Formation energy, density and mean nearest-neighbour distance for a set of crystals of space group P4mm

This table gives the formation energy, density and mean nearest-neighbour distance for 7 crystals of space group P4mm. The values come from calculations with PET-OMat-S, done in UPET.

| crystal | formation energy (eV/atom) | density (g/cm³) | mean nearest-neighbour distance (Å) |
|---|---|---|---|
| ScTiN2 | -1.85 | 4.774 | 2.14 |
| Ba2Pd4Si3P | -0.67 | 6.702 | 2.70 |
| Cu3Te2 | -0.05 | 7.470 | 2.64 |
| Sc2Al2GaInN6 | -0.91 | 5.365 | 2.07 |
| Al3CoNiRh | -0.76 | 6.714 | 2.51 |
| Zr2V2SiGe | -0.72 | 6.374 | 2.63 |
| TiAlCu2 | -0.20 | 6.045 | 2.56 |

The formation energy ranges from -1.85 eV/atom for ScTiN2 to -0.05 eV/atom for Cu3Te2. Crystals with a larger mean nearest-neighbour distance mostly have a higher formation energy as well. There are exceptions. The tendency fails for ScTiN2 and Sc2Al2GaInN6. Of the two, ScTiN2 has the larger mean nearest-neighbour distance, with 2.14 Å against 2.07 Å. But the formation energy of ScTiN2 is lower: -1.85 eV/atom against -0.91 eV/atom. Whether each crystal can be made is not settled by such calculations. Some of them exist only on paper.